We report here the volume per atom, formation energy and density of 9 crystals of space group Imm2 that contain oxygen, as calculated at the MACE-MPA-0 level in MACE. The mean atomic mass is not a calculated quantity but follows directly from the chemical formula.

```
crystal       volume per atom (Å³)  formation energy (eV/atom)  mean atomic mass (u)  density (g/cm³)
Ba3In2Se3O3                 26.244                       −1.65                  84.2            5.329
LaAl2BiO6                   11.263                       −2.83                  49.8            7.340
LiLaRu2O6                   11.657                       −1.85                  44.4            6.324
ZrHfPb2O6                   14.933                       −2.66                  78.0            8.675
Mg2GeH2O5                   12.808                       −2.08                  20.3            2.635
HfIn2Cu2SnO8                13.319                       −1.65                  55.9            6.963
Sr6SiGeO2                   25.659                       −1.43                  65.8            4.261
BaSn2PbO6                   14.361                       −1.94                  67.8            7.839
Hf2SiGeO8                   10.742                       −2.88                  48.8            7.545
```

- Crystals with a higher mean atomic mass generally have a larger volume per atom as well.
- LaAl2BiO6 and Mg2GeH2O5 depart from this pattern: with 49.8 u against 20.3 u, LaAl2BiO6 has the higher mean atomic mass, yet its volume per atom of 11.263 Å³ is smaller than the 12.808 Å³ found for Mg2GeH2O5.
- Ba3In2Se3O3 shows the largest volume per atom (26.244 Å³) and Hf2SiGeO8 the smallest (10.742 Å³).